The table lists band gaps for 7 crystals of space group P6_3/mmc, calculated with HSE06 in VASP 6.6.1. Structural relaxation was done beforehand, with r2SCAN. The column for mean atomic mass is taken from the formula, not from the calculations.

```
crystal,mean atomic mass (u),band gap (eV)
AlAgO2,42,2.88
LiTaO2,55,2.70
LiO,11,4.37
MgS2,29,2.07
MgTe2,93,0.00
Ag3Sb,111,0.00
MgSe2,61,0.71
```

Replacing one element by its heavier group neighbours, as in MgS2 2.07 eV, MgSe2 0.71 eV, MgTe2 0.00 eV, decreases the band gap each time. In most pairs, the crystal with the larger band gap has the lower mean atomic mass.

The tendency does not hold for AlAgO2 and MgS2. The band gap of AlAgO2 is larger, at 2.88 eV against 2.07 eV, but its mean atomic mass is higher: 42 u against 29 u. Of the crystals in the table, 3 contain oxygen. Their mean band gap is 3.32 eV, and that of the others is 0.69 eV.